**Calculated electron affinity, ionisation energy and band gap of films that contain hafnium**

The table below lists the electron affinity, ionisation energy and band gap of 7 films that contain hafnium, all calculated with HSEsol in VASP. The structures themselves come from an earlier relaxation with r2SCAN, not from the method used for the properties.

| crystal | crystal structure | film | electron affinity (eV) | ionisation energy (eV) | band gap (eV) |
|---|---|---|---|---|---|
| Sc2HfGeO7(010) | Cm | 13.2 Å | 2.26 | 7.80 | 5.5 |
| Hf2N2O(100) | C2/m | 17.7 Å | 2.61 | 5.60 | 3.0 |
| HfSi2C3(110) | Cmc2_1 | 14.9 Å | 3.09 | 4.12 | 1.0 |
| HfTiO4(100) | I-4m2 | 7.8 Å | 3.39 | 7.96 | 4.6 |
| Hf2InPt2Sb(110) | I-42d | 4.5 Å | 3.93 | 4.21 | 0.3 |
| HfSiSe(100) | P4/nmm | 7.2 Å | 4.62 | 4.82 | 0.2 |
| HfSnO4(010) | Pnc2 | 9.8 Å | 4.86 | 8.81 | 3.9 |

- Of all the crystals in the table, HfSnO4(010) has the highest ionisation energy, at 8.81 eV, and HfSi2C3(110) the lowest ionisation energy, at 4.12 eV.
- As a rule, though not without exceptions, the crystals whose ionisation energy is higher also have a larger band gap.
- Look at HfSiSe(100) and HfSi2C3(110) to see that the rule is not strict: HfSiSe(100) has a higher ionisation energy (4.82 eV against 4.12 eV), but a smaller band gap (0.2 eV against 1.0 eV).
- HfSnO4(010) and Sc2HfGeO7(010) likewise do not follow this pattern. With 8.81 eV, HfSnO4(010) has a higher ionisation energy than Sc2HfGeO7(010), which has 7.80 eV, but the band gap of HfSnO4(010) (3.9 eV) is smaller than that of Sc2HfGeO7(010) (5.5 eV).